# Density of states near the Fermi level and surface energy in films that contain titanium

The following table gives density of states near the Fermi level and surface energy for 10 films that contain titanium. Each value is a calculated one. The method is PBE, and the program is VASP 6.6.1.

```
crystal         crystal structure    film  DOS within 0.2 eV of the Fermi level (states/eV per atom)  surface energy (J/m²)
TiC(110)                rock salt  10.7 Å                                                      0.350                   3.58
Ti6CN5(010)                  C2/m   4.5 Å                                                      0.421                   2.76
Hf3Ti2N5(100)                C2/m  13.6 Å                                                      0.482                   2.50
ZrTi3N4(010)                 C2/m   7.7 Å                                                      0.544                   2.60
TiWSi2(010)                 P-6m2   8.9 Å                                                      0.787                   2.08
TiNb3N4(11-20)              P-6m2   4.4 Å                                                      0.793                   2.74
TiTaRe2(110)              Heusler   8.9 Å                                                      0.857                   3.01
TiTaSiGe(100)              Pmn2_1   3.5 Å                                                      1.182                   1.69
TiMo(010)                    Cmmm  21.0 Å                                                      1.224                   2.16
Ti2Ni(111)           antifluorite  13.5 Å                                                      1.786                   1.40
```

Crystals with a higher surface energy mostly have a lower density of states near the Fermi level. TiTaRe2(110) and Hf3Ti2N5(100) break the pattern. The surface energy is 3.01 J/m² for TiTaRe2(110) and 2.50 J/m² for Hf3Ti2N5(100). The density of states near the Fermi level is 0.857 states/eV per atom for TiTaRe2(110) and 0.482 states/eV per atom for Hf3Ti2N5(100), so that of TiTaRe2(110) is higher. Of all crystals here, TiC(110) has the highest surface energy, with 3.58 J/m². At the other end is Ti2Ni(111), with 1.40 J/m².